Computed values of maximum shift of a host atom and defect formation energy for point defects in crystals that contain oxygen

Listed below are 10 point defects in crystals that contain oxygen with their maximum shift of a host atom and defect formation energy. The values were calculated in UPET 0.3.1 at the PET-OMat-S+D3(BJ) level.

| crystal | crystal structure | defect | max. shift of a host atom (Å) | defect formation energy (eV) |
|---|---|---|---|---|
| GaInO3 | R-3 | In-on-Ga antisite, cell of 40 atoms | 0.2 | 0.9 |
| Mg4ZrHfO8 | C2/m | Hf-on-Mg antisite (4-fold site), cell of 28 atoms | 0.2 | 1.9 |
| AlInO3 | P6_3/mmc | In vacancy, cell of 29 atoms | 0.2 | 8.5 |
| BaTiSi3O9 | P-6c2 | Li interstitial, cell of 29 atoms | 0.2 | -0.5 |
| MgZn2CdO4 | Pm | Cd vacancy, cell of 31 atoms | 0.3 | 4.7 |
| LaScAl2O6 | Imm2 | Sc vacancy, cell of 39 atoms | 0.4 | 11.8 |
| Li2TaNbO6 | R3 | Ta vacancy, cell of 39 atoms | 0.5 | 16.5 |
| ZnCO3 | R-3c | C interstitial, cell of 41 atoms | 0.8 | 4.7 |
| SiO2 | C222_1 | Si vacancy, cell of 35 atoms | 1.0 | 14.1 |
| Ta2O5 | C2/c | Ta vacancy, cell of 27 atoms | 1.7 | 13.3 |

In most cases, a higher defect formation energy went with a larger maximum shift of a host atom. The tendency did not hold for the Sc vacancy in LaScAl2O6 and the C interstitial in ZnCO3. The Sc vacancy in LaScAl2O6 had a defect formation energy of 11.8 eV and a maximum shift of a host atom of 0.4 Å, while the C interstitial in ZnCO3 had 4.7 eV and 0.8 Å, so the higher defect formation energy came with the smaller maximum shift of a host atom. The defects were neutral, and their energies were for atoms exchanged with the pure elements.